### Computed density and minimum direct gap for crystals of three elements

Using SCAN+rVV10 in VASP 6.6.1, density and minimum direct gap were calculated for 8 crystals of three elements, and the table gives the results.

```
crystal,structure,density (g/cm³),minimum direct gap (eV)
Ba4PbO5,I4/m,6.9,2.8
AlIn3P4,P3m1,4.3,1.5
MgHfN2,P3m1,7.9,3.7
Al3GaSb4,P-43m,4.6,0.8
HgSnS2,P3m1,5.9,1.1
Hf2CN4,P-3m1,8.4,3.0
Ba4CdO5,I4/m,6.4,2.6
AgGaS2,P3m1,5.4,1.5
```

A tendency is clear: where the density is higher, the minimum direct gap is mostly larger too. HgSnS2 runs against this: its density is higher than that of AlIn3P4 (5.9 g/cm³ against 4.3 g/cm³), yet its minimum direct gap, 1.1 eV, is smaller than the 1.5 eV of AlIn3P4. Looking at the density alone, the range runs from 4.3 g/cm³ for AlIn3P4 to 8.4 g/cm³ for Hf2CN4.